Listed below are 11 films with (010) faces that contain cobalt together with their maximum atomic spin moment and density of states near the Fermi level. The values come from PBEsol calculations performed in GPAW 26.7.0.

| crystal | crystal structure | film | max. spin moment of an atom (μB) | DOS within 0.2 eV of the Fermi level (states/eV per atom) |
|---|---|---|---|---|
| Fe3Co5Ru2(010) | – | 10 Å, Ru at the surface | 2.566 | 1.2 |
| CoNiB(010) | Ima2 | 4.9 Å | 1.157 | 1.0 |
| Fe2Co2NiPt(010) | Amm2 | 3.6 Å | 2.866 | 1.4 |
| Fe3Co5Cu2(010) | – | 10 Å, Cu at the surface | 2.618 | 1.0 |
| Al3CoNiPt(010) | Amm2 | 4.1 Å | 0.000 | 0.7 |
| Co4Rh(010) | Immm | 7.0 Å | 1.846 | 1.3 |
| MnFe2Co3(010) | – | 12 Å, Mn at the surface | 3.073 | 1.0 |
| FeCo(010) | P2_1/m | 5.9 Å | 2.731 | 0.9 |
| CoNiRu(010) | Pmm2 | 8.9 Å | 1.625 | 1.5 |
| MnFe2Co2(010) | Imm2 | 3.5 Å | 3.070 | 1.3 |
| MnCoP(010) | Pnma | 6.8 Å | 3.067 | 0.7 |

The maximum atomic spin moments and densities of states near the Fermi level listed here do not follow each other in any evident way.